**Table of Fermi velocity and formation energy, crystals of space group P3m1**

This table holds calculated Fermi velocity and formation energy for 13 crystals of space group P3m1. The method was PBE, and the program was Quantum ESPRESSO 7.5.

| crystal | mean Fermi velocity (×10⁵ m/s) | formation energy (eV/atom) |
|---|---|---|
| HfTiCN | 4.060 | −1.14 |
| TiNbCN | 2.413 | −0.75 |
| TaCrN2 | 3.666 | −0.60 |
| TaVC | 2.586 | −0.54 |
| NbVC | 2.346 | −0.48 |
| CdHgSbCl | 3.649 | −0.25 |
| TaNbP2 | 2.031 | −0.16 |
| GaAuTe2 | 3.353 | −0.16 |
| Hg2PBr | 6.110 | 0.02 |
| Co2NiRh | 3.000 | 0.04 |
| NiCuRh | 3.098 | 0.06 |
| NiCuMo | 3.701 | 0.20 |
| Co2AgRu | 3.088 | 0.31 |

Top of the range in formation energy: Co2AgRu, 0.31 eV/atom. Bottom: HfTiCN, −1.14 eV/atom. The Fermi velocity gives no useful guide to the formation energy for these crystals.

Whether each crystal can be made is not known from these calculations. Some are paper structures only.